Calculations with LDA in VASP gave the density and mean nearest-neighbour distance of the 16 crystals that contain nickel shown below. The column of mean atomic mass derives from composition alone.

```
crystal	structure	density (g/cm³)	mean nearest-neighbour distance (Å)	mean atomic mass (u)
Ni2W	Cmcm	14.254	2.4916	100.4
TaCo4Ni2Mo	Amm2	11.751	2.4394	78.8
NiPtSiGe	Pm	10.702	2.3395	88.6
NiAg2Sn	F-43m	10.432	2.7289	98.3
Co3Ni3Sb2	P4mm	10.353	2.5528	74.5
Fe2Co2NiPd	Cm	9.842	2.4300	65.8
Fe2Ni3	R-3m	9.700	2.3671	57.6
Al4Ni8BiSb3	Cm	8.421	2.4433	72.0
Al2Co3Ni3	P-6m2	7.966	2.4447	50.9
TiNiGe	Pnma	7.544	2.4028	59.7
Ni3Sn2S2	R-3m	7.377	2.2970	68.2
Al8Ni6CuPt	Pmmm	7.204	2.4709	51.7
MgNi3C	Pm-3m	6.750	2.0241	42.5
VNiSi2Ge2	F222	6.523	2.5888	51.8
Al7Co2Ni5	P2/m	6.301	2.4397	42.9
VNiSi	half-Heusler	5.882	2.3286	45.9
```

A higher mean atomic mass generally goes with a higher density. Ni3Sn2S2 and Fe2Ni3 depart from this. Ni3Sn2S2 has the higher mean atomic mass (68.2 u against 57.6 u), yet its density is lower (7.377 g/cm³ against 9.700 g/cm³). The lower density of Ni3Sn2S2 follows from the room its atoms occupy, 15.36 Å³ per atom against 9.85 Å³ for Fe2Ni3. This outweighs their greater mass, since density is mean atomic mass divided by volume per atom.